A table of lattice parameter a and minimum direct gap for crystals of space group P3m1 that contain phosphorus

Calculated lattice parameter a and minimum direct gap are given for 12 crystals of space group P3m1 that contain phosphorus, using r2SCAN+D3(BJ)-ATM as implemented in the unnamed plane-wave code. Mean atomic mass is derived from composition, not from the calculations.

```
crystal,a (Å),minimum direct gap (eV),mean atomic mass (u)
AlBPN,3.1519,1.690,20.69
GaBPN,3.1796,0.761,31.38
TiPBr,3.5403,1.520,52.91
GaAlP2,3.8417,2.093,39.66
Al2GaP3,3.8557,2.579,36.10
Al3AsP2,3.9067,2.917,36.30
AlGa2As2P,3.9470,1.524,57.87
AlGaInP3,3.9525,1.556,50.74
Ga6As5P,3.9527,1.084,68.66
Al2InAsP2,4.0067,2.253,50.94
Al2InSbP2,4.1219,1.035,58.75
In4AsP3,4.1876,0.806,78.39
```

Where the lattice parameter a is larger, the mean atomic mass is usually higher too. Compared with TiPBr, Al3AsP2 has a larger lattice parameter a (3.9067 Å versus 3.5403 Å) and yet a lower mean atomic mass (36.30 u versus 52.91 u). The largest lattice parameter a in the table belongs to In4AsP3 (4.1876 Å), the smallest to AlBPN (3.1519 Å). On average, lattice parameter a is 4.0672 Å for the 4 crystals that contain indium and 3.6719 Å for the rest.

Calculations of this kind do not show whether all of these crystals can be made, and some exist only on paper.